For 6 crystals of space group Cmmm, the band gaps were calculated with LDA (VWN) in FLEUR MaX-R8.1. The results follow. The crystal structures were relaxed beforehand with PBEsol. Unlike the other columns, the mean atomic mass requires no calculation, only the formula.

```
crystal      band gap (eV)  mean atomic mass (u)
EuAg3Au2               0.0                 144.9
MnNi2Pd2Pt3            0.0                 121.3
ZrHfSe4                0.0                  97.6
TiSnO4                 1.6                  38.4
TiGeO4                 1.2                  30.7
TiSiO4                 1.0                  23.3
```

A larger band gap generally goes with a lower mean atomic mass. Compare TiSnO4 and TiSiO4. The band gap is larger for TiSnO4 (1.6 eV) than for TiSiO4 (1.0 eV), while the mean atomic mass is higher for TiSnO4 (38.4 u) than for TiSiO4 (23.3 u). The series TiSiO4 1.0 eV, TiGeO4 1.2 eV, TiSnO4 1.6 eV shows a steady rise in band gap down the group.